Listed below are 14 crystals that contain molybdenum with their density, mean nearest-neighbour distance and formation energy, as computed with PBE in the unnamed code.

| crystal | density (g/cm³) | mean nearest-neighbour distance (Å) | formation energy (eV/atom) |
|---|---|---|---|
| Ta2CdMo (Heusler) | 13.18 | 2.86 | 0.29 |
| Hf2MoN3 (I4/mmm) | 12.09 | 2.18 | -1.18 |
| MoSn2 (P6_222) | 9.27 | 2.92 | 0.20 |
| MoSn2 (P6_422) | 9.27 | 2.92 | 0.20 |
| MoC (NiAs type) | 8.53 | 2.21 | -0.04 |
| Cr2MoGe6 (C222) | 8.07 | 2.59 | 0.04 |
| TiMo2N3 (P6_3/mmc) | 7.85 | 2.16 | -0.77 |
| Ti2NbMo3N6 (P3m1) | 7.72 | 2.14 | -0.79 |
| Zr2Mo2Si3Ge (Pm) | 6.49 | 2.60 | -0.31 |
| W3MoO12 (P4) | 6.13 | 1.82 | -2.10 |
| CoMo2S4 (C2/m) | 5.90 | 2.33 | -0.63 |
| WMoSe6 (P4mm) | 4.15 | 2.35 | 0.11 |
| MoO3 (P4/nmm) | 4.01 | 1.80 | -1.93 |
| ZrTi6MoS16 (Immm) | 3.40 | 2.38 | -1.11 |

- The table shows a tendency for the formation energy to rise with the mean nearest-neighbour distance.
- Contrary to this tendency, the formation energy of Zr2Mo2Si3Ge (-0.31 eV/atom) is lower than that of WMoSe6 (0.11 eV/atom), even though the mean nearest-neighbour distance of Zr2Mo2Si3Ge (2.60 Å) is larger than that of WMoSe6 (2.35 Å).
- The tendency is also not followed by ZrTi6MoS16 relative to MoC: with a larger mean nearest-neighbour distance (2.38 Å as opposed to 2.21 Å), ZrTi6MoS16 has a lower formation energy (-1.11 eV/atom as opposed to -0.04 eV/atom).